Crystals of space group P4/mmm: computed transverse speed of sound and density

This entry collects transverse speed of sound and density of 9 crystals of space group P4/mmm, each obtained with PET-OMat-S in UPET 0.3.1.

| crystal | transverse speed of sound (km/s) | density (g/cm³) |
|---|---|---|
| ZrGeN2 | 3.500 | 6.5 |
| ScNbGa2 | 3.001 | 6.6 |
| SnPb3Te2S2 | 1.769 | 7.1 |
| CoIrSi4 | 2.685 | 7.1 |
| Mn6Cd2CN | 2.085 | 7.5 |
| LaSn2Pb | 1.566 | 8.4 |
| MnCo | 3.706 | 8.9 |
| HfFePd6 | 2.519 | 11.8 |
| TaWCN | 2.818 | 15.1 |

TaWCN has the highest density in the table (15.1 g/cm³), and ZrGeN2 has the lowest density (6.5 g/cm³). Sorting by density does not bring the transverse speeds of sound into any clear order.